Calculated effective hole mass and effective electron mass for crystals of space group C2/m

For 7 crystals of space group C2/m the effective hole mass and effective electron mass were computed with HSE06, using VASP, and the results are listed below.

```json
[
  {"crystal": "ZrHf2TiO8", "hole mass (mₑ)": 2.1, "electron mass (mₑ)": 1.05},
  {"crystal": "Nb2O5", "hole mass (mₑ)": 1.9, "electron mass (mₑ)": 0.63},
  {"crystal": "In2Ge2O7", "hole mass (mₑ)": 1.4, "electron mass (mₑ)": 0.28},
  {"crystal": "La2ScAlO6", "hole mass (mₑ)": 1.4, "electron mass (mₑ)": 0.71},
  {"crystal": "Ta2O5", "hole mass (mₑ)": 1.2, "electron mass (mₑ)": 0.72},
  {"crystal": "ScAlGa2O6", "hole mass (mₑ)": 1.2, "electron mass (mₑ)": 0.37},
  {"crystal": "Y2ScAlO6", "hole mass (mₑ)": 1.0, "electron mass (mₑ)": 0.86}
]
```

ZrHf2TiO8 has the largest effective hole mass, at 2.1 mₑ, while Y2ScAlO6 has the smallest, at 1.0 mₑ. I could not see any consistent connection between the effective electron masses and the effective hole masses in this set.